The following table gives calculated values of minimum direct gap and surface energy for 13 films that contain antimony. All values were obtained with PBE in CP2K.

| crystal | crystal structure | film | minimum direct gap (eV) | surface energy (J/m²) |
|---|---|---|---|---|
| LaZnSbO(100) | P4/nmm | 8.5 Å | 0.594 | 0.628 |
| Al3In2SbAs4(11-20) | R3m | 6.4 Å | 0.437 | 0.549 |
| AlGa4Sb5(100) | Imm2 | 8.8 Å | 0.729 | 0.469 |
| Al3Ga2Sb5(11-20) | R3m | 4.4 Å | 1.452 | 0.407 |
| Al3In2Sb5(11-20) | R3m | 4.5 Å | 1.437 | 0.363 |
| Ga2In3Sb2As3(11-20) | R3m | 8.8 Å | 0.785 | 0.362 |
| In3Sb2As(010) | Imm2 | 13.5 Å | 0.230 | 0.347 |
| GaInSbAs(11-20) | R3m | 4.4 Å | 1.505 | 0.344 |
| Ga3Sb2As(11-20) | P3m1 | 4.3 Å | 1.417 | 0.343 |
| GaInSb2(11-20) | P3m1 | 6.8 Å | 0.971 | 0.323 |
| K2Sn2SbAs(11-20) | P3m1 | 4.3 Å | 0.714 | 0.297 |
| In2SbP(11-20) | P3m1 | 8.9 Å | 0.977 | 0.286 |
| Sb4Te3Se3(110) | C2/m | 14.0 Å | 0.633 | 0.198 |

Within this set of crystals, the minimum direct gap does not appear to depend on the surface energy in any systematic way.